### Table of density, volume per atom and lattice parameter c for crystals of space group P6/mmm that contain boron

The table covers 6 crystals of space group P6/mmm that contain boron. Their density, volume per atom and lattice parameter c were obtained from calculations with BLYP in VASP 6.6.1.

| crystal | density (g/cm³) | volume per atom (Å³) | c (Å) |
|---|---|---|---|
| MnB2 | 5.404 | 7.841 | 3.031 |
| MoB2 | 7.118 | 9.143 | 3.447 |
| WB2 | 12.327 | 9.226 | 3.518 |
| MgB2 | 2.609 | 9.742 | 3.548 |
| YB2 | 4.918 | 12.440 | 3.909 |
| TaB2 | 11.752 | 9.541 | 3.424 |

Across the table, volume per atom and lattice parameter c largely rise together. Compare TaB2 and MoB2: volume per atom 9.541 Å³ and 9.143 Å³, lattice parameter c 3.424 Å and 3.447 Å. Despite the larger volume per atom, TaB2 has the smaller lattice parameter c. Of all entries, the lattice parameter c is largest for YB2, at 3.909 Å, and smallest for MnB2, at 3.031 Å.